Table 1 gives calculated values of surface energy and work function for 16 films with (010) faces that contain arsenic. The calculations used PBEsol and were run in VASP.

| crystal | crystal structure | film | surface energy (J/m²) | work function (eV) |
|---|---|---|---|---|
| TaNb3AsP3(010) | Cm | 5.0 Å | 2.85 | 4.4 |
| GaNi2As(010) | Pmc2_1 | 17.0 Å | 1.57 | 4.6 |
| Mn2AsP(010) | Pmc2_1 | 11.8 Å | 2.22 | 3.7 |
| Co2SbAs(010) | Cm | 16.4 Å | 1.41 | 4.9 |
| Nb6AsP5(010) | Imm2 | 10.1 Å | 3.07 | 4.6 |
| GaIn2Sb2As(010) | Imm2 | 8.6 Å | 0.43 | 4.6 |
| Nb2AsP(010) | Pc | 4.8 Å | 1.96 | 4.8 |
| Al2SbAs(010) | Cm | 10.6 Å | 0.58 | 4.3 |
| Ta2As3P(010) | Cm | 5.0 Å | 1.93 | 4.5 |
| HfMoAs2(010) | Imm2 | 5.3 Å | 2.22 | 4.5 |
| Ga3Bi2As(010) | Imm2 | 13.0 Å | 0.41 | 4.2 |
| HfMoAs4(010) | Cm | 5.0 Å | 1.67 | 4.3 |
| Ga3SbAs2(010) | Imm2 | 6.2 Å | 0.69 | 4.7 |
| Al2InSbAs2(010) | Imm2 | 6.4 Å | 0.68 | 4.8 |
| Al5SbAs2P2(010) | Imm2 | 6.0 Å | 0.85 | 5.0 |
| Al2GaBSb2As2(010) | Cm | 6.0 Å | 0.70 | 5.1 |

Within this table, the surface energy and the work function show no evident correlation. At 5.1 eV, the work function of Al2GaBSb2As2(010) is the largest in the set. At 3.7 eV, that of Mn2AsP(010) is the smallest.